Here we have 11 crystals that contain ruthenium, and for each one the table lists the mean nearest-neighbour distance, formation energy and density, all calculated with r2SCAN in VASP 6.6.1.

<table>
<tr><th>crystal</th><th>mean nearest-neighbour distance (Å)</th><th>formation energy (eV/atom)</th><th>density (g/cm³)</th></tr>
<tr><td>Sc2FeRuO6 (R3)</td><td>2.01</td><td>-2.548</td><td>5.16</td></tr>
<tr><td>Sr3Ru2O7 (I4/mmm)</td><td>2.12</td><td>-2.265</td><td>6.06</td></tr>
<tr><td>TaRuO4 (Pmmm)</td><td>1.98</td><td>-2.111</td><td>8.51</td></tr>
<tr><td>AlRuBi2O6 (R-3m)</td><td>2.00</td><td>-1.610</td><td>8.86</td></tr>
<tr><td>RuBiO3 (R3c)</td><td>2.11</td><td>-1.092</td><td>9.83</td></tr>
<tr><td>YRu2Si2 (I4/mmm)</td><td>2.53</td><td>-0.978</td><td>6.95</td></tr>
<tr><td>Al4Ni3Ru (P4/mmm)</td><td>2.50</td><td>-0.734</td><td>6.59</td></tr>
<tr><td>Co3NiRuSi10 (Cm)</td><td>2.30</td><td>-0.390</td><td>5.25</td></tr>
<tr><td>Ru2Ge3 (P-4c2)</td><td>2.41</td><td>-0.327</td><td>9.13</td></tr>
<tr><td>Zn2Ru4GeSn (P4/mmm)</td><td>2.62</td><td>-0.040</td><td>10.61</td></tr>
<tr><td>NiRu2Mo (P-6m2)</td><td>2.59</td><td>0.161</td><td>11.00</td></tr>
</table>

On the whole, formation energy and mean nearest-neighbour distance go up together, in the sense that crystals whose formation energy is higher mostly have a larger mean nearest-neighbour distance. Take TaRuO4 and Sc2FeRuO6, though. The formation energy of TaRuO4 is higher, -2.111 eV/atom to -2.548 eV/atom, but its mean nearest-neighbour distance, at 1.98 Å, is smaller than the 2.01 Å of Sc2FeRuO6. Of all the crystals here, NiRu2Mo gives the highest formation energy, 0.161 eV/atom, and Sc2FeRuO6 the lowest formation energy, -2.548 eV/atom. So keep in mind that some of these crystals exist only on paper. Calculations of this kind cannot say whether all of them can be made.